## Crystals that contain nitrogen: computed minimum direct gaps

The table below lists the minimum direct gaps of 14 crystals that contain nitrogen, calculated with SCAN in VASP 6.6.1. The structures used were not relaxed with the present method but had been relaxed earlier with PBEsol. No calculation is needed for the mean atomic mass, which is fixed by the formula of each crystal.

| crystal | structure | minimum direct gap (eV) | mean atomic mass (u) |
|---|---|---|---|
| LiNO3 | R-3c | 3.85 | 13.79 |
| AlB2N3 | P3m1 | 4.77 | 15.10 |
| ScAlN2 | P3m1 | 3.71 | 24.99 |
| Al3P2N | Cmc2_1 | 2.48 | 26.15 |
| Rb2S3N2O3 | Pm | 1.45 | 34.31 |
| GaN | wurtzite | 2.24 | 41.87 |
| ScInN2 | R3m | 1.69 | 46.95 |
| ScInN2 | R-3m | 1.94 | 46.95 |
| AlGaIn2N4 | R3m | 0.63 | 47.80 |
| Ta3Al3N8 | Pm | 2.80 | 52.56 |
| HfGe2N4 | Cc | 1.92 | 54.25 |
| Y3InN4 | I4/mmm | 1.32 | 54.70 |
| GaIn3N4 | Cm | 0.27 | 58.78 |
| GaIn3N4 | R-3m | 0.72 | 58.78 |

Where a crystal has a larger minimum direct gap than another, its mean atomic mass is in most cases lower. An exception is found for Ta3Al3N8 and Rb2S3N2O3: Ta3Al3N8 has the larger minimum direct gap of the two (2.80 eV against 1.45 eV), yet its mean atomic mass is higher (52.56 u against 34.31 u). The largest minimum direct gap in the table is found for AlB2N3 (4.77 eV), and the smallest minimum direct gap for GaIn3N4 (Cm) (0.27 eV). A mean minimum direct gap of 1.09 eV is obtained for the 6 crystals that contain indium, compared with 2.90 eV for the others.